Using Quantum ESPRESSO with LDA, I calculated the Grüneisen parameter, heat capacity at 300 K and shear modulus of 10 crystals that contain tellurium, and these are the values.

\begin{tabular}{lrrr}
\hline
crystal & Grüneisen parameter at 300 K & isobaric heat capacity at 300 K (J/(K·mol of atoms)) & shear modulus (GPa) \\
\hline
PbTe (rock salt) & 1.9 & 25.35 & 29.8 \\
Sr4TeS3 (Pm-3m) & 1.6 & 24.41 & 32.3 \\
Ba2TeSe (P4/mmm) & 1.5 & 25.00 & 21.4 \\
CaTe (rock salt) & 1.5 & 24.50 & 28.0 \\
SrTe (rock salt) & 1.4 & 24.87 & 23.8 \\
BaTe (rock salt) & 1.4 & 25.01 & 19.2 \\
Be2TeS (P-4m2) & 0.9 & 19.54 & 53.6 \\
Be2TeSe (P-4m2) & 0.9 & 20.12 & 49.0 \\
BeTe (zinc blende) & 0.9 & 20.43 & 43.5 \\
ZnTe (zinc blende) & 0.8 & 24.06 & 26.1 \\
\hline
\end{tabular}

- Broadly, the shear modulus falls as the heat capacity at 300 K rises across the table, though not in every case.
- Compared with SrTe, PbTe has a higher heat capacity at 300 K (25.35 J/(K·mol of atoms) against 24.87 J/(K·mol of atoms)) and still a shear modulus that is higher (29.8 GPa against 23.8 GPa).
- Of all entries, Be2TeS shows the highest shear modulus, at 53.6 GPa, while the lowest shear modulus belongs to BaTe, at 19.2 GPa.
- Averaged over the 3 crystals that contain beryllium, the shear modulus is 48.7 GPa, against 25.8 GPa for the rest.